## Table of volume per atom, band gap and density: crystals of space group P6_3/mmc

This memo covers 10 crystals of space group P6_3/mmc. Their volume per atom, band gap and density were calculated with Quantum ESPRESSO 7.5 using PBE, and the results are tabulated below.

```
crystal  volume per atom (Å³)  band gap (eV)  density (g/cm³)
Cs2Se                   43.53          1.839              4.4
BaHfS3                  25.68          0.205              5.3
YN                      17.25          0.733              5.0
YAuO2                   16.86          2.758              7.8
NiSi                    15.52          0.000              4.6
ZrC                     15.41          0.000              5.6
YVO3                    12.70          0.000              4.9
GaNi2                   11.93          0.000              8.7
CoAgO2                  11.25          0.384              7.3
LiO                      8.32          2.061              2.3
```

No clear trend links density with band gap across these crystals.

As a rule, PBE gives band gaps smaller than the measured ones. Volumes from PBE tend to be a little above measured values, so the densities come out slightly low.